## Band gaps of crystals that contain aluminium

With WC in GPAW 26.7.0, the band gaps were calculated for 10 crystals that contain aluminium. The results are listed in the table. Before these calculations, the structures had been relaxed with PBEsol. Unlike the other columns, the mean atomic mass is taken from the formula. No calculation is needed for it.

| crystal | structure | band gap (eV) | mean atomic mass (u) |
|---|---|---|---|
| Al2GaSb3 | P3m1 | 0.48 | 81.5 |
| Al2InAs2P | P3m1 | 0.89 | 58.3 |
| Al4Co15 | P4/mmm | 0.00 | 52.2 |
| Al2GaSbP2 | I-4m2 | 0.92 | 51.2 |
| AlGaAsN | P3m1 | 0.00 | 46.4 |
| TaAlO4 | I4_1md | 2.59 | 45.3 |
| AlGa3P4 | P-43m | 1.55 | 45.0 |
| AlGa3P2N2 | P3m1 | 0.00 | 40.8 |
| AlGaPN | P3m1 | 0.00 | 35.4 |
| GaAlN2 | P3m1 | 2.87 | 31.2 |

No clear tendency links the band gap to the mean atomic mass in these data.